# Computed lattice parameter c, effective electron mass and volume per atom for crystals of space group P312 that contain oxygen

What follows are the calculated lattice parameter c, effective electron mass and volume per atom of 7 crystals of space group P312 that contain oxygen. The method was PBE, and the program was CP2K 2026.2.

| crystal | c (Å) | electron mass (mₑ) | volume per atom (Å³) |
|---|---|---|---|
| PbBiSbO6 | 5.3883 | 0.4 | 16.34 |
| PbSbAsO6 | 5.4928 | 0.3 | 14.53 |
| CaMoSnO6 | 5.0498 | 0.7 | 13.95 |
| CaZrMoO6 | 5.0218 | 2.0 | 13.86 |
| CaHfMoO6 | 5.0198 | 1.7 | 13.64 |
| PbSbPO6 | 5.4729 | 0.4 | 13.61 |
| LiNiClO6 | 4.7563 | 2.0 | 10.12 |

As a rule, the effective electron mass is smaller where the lattice parameter c is larger. Compare CaZrMoO6 with CaHfMoO6. The lattice parameter c is 5.0218 Å for CaZrMoO6 and 5.0198 Å for CaHfMoO6. The effective electron mass is 2.0 mₑ for CaZrMoO6 and 1.7 mₑ for CaHfMoO6. So CaZrMoO6 has the larger lattice parameter c but the larger effective electron mass. Take CaMoSnO6 and CaZrMoO6. Their lattice parameter c is almost equal, at 5.0498 Å and 5.0218 Å. Yet the effective electron mass is 0.7 mₑ for one and 2.0 mₑ for the other.